**Results table: volume per atom, density and band gap of crystals of space group P-4m2 that contain sulfur**

For 10 crystals of space group P-4m2 that contain sulfur, the volume per atom, density and band gap were calculated in the unnamed code at the PBE+D3(BJ) level and are listed below. The mean atomic mass is not a calculated result. It follows directly from the formula.

| crystal | volume per atom (Å³) | density (g/cm³) | mean atomic mass (u) | band gap (eV) |
|---|---|---|---|---|
| HfSn3S8 | 22.1 | 4.955 | 65.9 | 0.000 |
| SiPbS4 | 23.4 | 4.301 | 60.6 | 0.540 |
| TiSiS4 | 21.5 | 2.627 | 34.0 | 0.712 |
| Bi2SBr2O | 23.4 | 7.415 | 104.3 | 1.164 |
| SiSnS4 | 22.9 | 3.319 | 45.8 | 1.223 |
| Bi2SI2O | 26.7 | 7.455 | 120.0 | 1.232 |
| Bi2SCl2O | 21.7 | 6.861 | 89.5 | 1.246 |
| SiGeS4 | 21.3 | 2.980 | 38.2 | 1.384 |
| LiGaS2 | 18.7 | 3.128 | 35.2 | 1.437 |
| LiAlS2 | 18.4 | 2.213 | 24.5 | 2.486 |

By and large, mean atomic mass increases along with volume per atom across these crystals. Against the tendency, SiPbS4 shows a larger volume per atom than Bi2SCl2O (23.4 Å³ vs. 21.7 Å³), while its mean atomic mass is lower (60.6 u vs. 89.5 u). The 3 crystals that contain oxygen have a mean volume per atom of 23.9 Å³. The others average 21.2 Å³. TiSiS4 and Bi2SCl2O have nearly the same volume per atom (21.5 Å³ and 21.7 Å³) but clearly different mean atomic masses (34.0 u and 89.5 u). With PBE+D3(BJ), calculated band gaps tend to come out smaller than measured values.